Defect formation energy and density of states near the Fermi level across a set of point defects in crystals that contain silicon

The table below gives the defect formation energy and density of states near the Fermi level of 7 point defects in crystals that contain silicon, calculated with PBEsol in Quantum ESPRESSO 7.5.

```
crystal	crystal structure	defect	defect formation energy (eV)	DOS within 0.4 eV of the Fermi level (states/eV per atom)
Ti4Si7Ge	C2	Ge-on-Ti antisite (site 1 of 3), cell of 24 atoms	4.3	0.4
PdPtSi	I-4m2	Pt-on-Si antisite, +3% biaxial strain in the (001) plane, cell of 24 atoms	3.2	0.4
TiSi	Cmmm	Si-on-Ti antisite, cell of 32 atoms	2.5	0.6
CoNi3Si8	Pmmm	Co-on-Si antisite (next to 4 Ni), cell of 24 atoms	0.7	0.4
Ni2Si	Pnma	Si vacancy, cell of 23 atoms	0.7	0.5
Si2GeC	P-4m2	Ge-on-Si antisite (next to 2 C), cell of 32 atoms	0.4	0.1
NaLaNi4Si2	P-6m2	La interstitial, cell of 33 atoms	-2.0	0.6
```

If you look for a link between defect formation energy and density of states near the Fermi level in these data, you will not find a clear one. Of all the crystals listed, the Ge-on-Ti antisite in Ti4Si7Ge has the highest defect formation energy (4.3 eV) and the La interstitial in NaLaNi4Si2 the lowest (-2.0 eV).